### Refractive index, Young's modulus and effective hole mass calculated for crystals of three elements

The table below lists the refractive index, Young's modulus and effective hole mass of 12 crystals of three elements, all calculated with PBE+D3(BJ) in Quantum ESPRESSO.

| crystal | long-wavelength refractive index | Young's modulus (GPa) | hole mass (mₑ) |
|---|---|---|---|
| Na2MgF4 (I4/mmm) | 1.372 | 83 | 3.478 |
| MgZnCl4 (P2/m) | 1.801 | 32 | 1.399 |
| SnPbCl6 (R3) | 1.895 | 13 | 2.399 |
| SnPbBr6 (R3) | 2.149 | 14 | 1.564 |
| Au2BrCl (I-4m2) | 2.385 | 8 | 0.391 |
| Pb2I3Br (P3m1) | 2.415 | 17 | 1.076 |
| BiClO (P4/nmm) | 2.479 | 78 | 1.164 |
| Al4SeS3 (P3m1) | 2.486 | 51 | 0.563 |
| LaTeCl (P6_3mc) | 2.523 | 45 | 1.543 |
| BiBrO (P4/nmm) | 2.596 | 62 | 1.020 |
| SbAsI6 (R3) | 2.856 | 21 | 0.896 |
| BiTeF (P6_3mc) | 3.117 | 25 | 0.415 |

In this set of crystals, knowing the effective hole mass tells us little about the Young's modulus. The two show no clear connection. The 3 crystals that contain lead have a mean Young's modulus of 15 GPa, the others one of 45 GPa.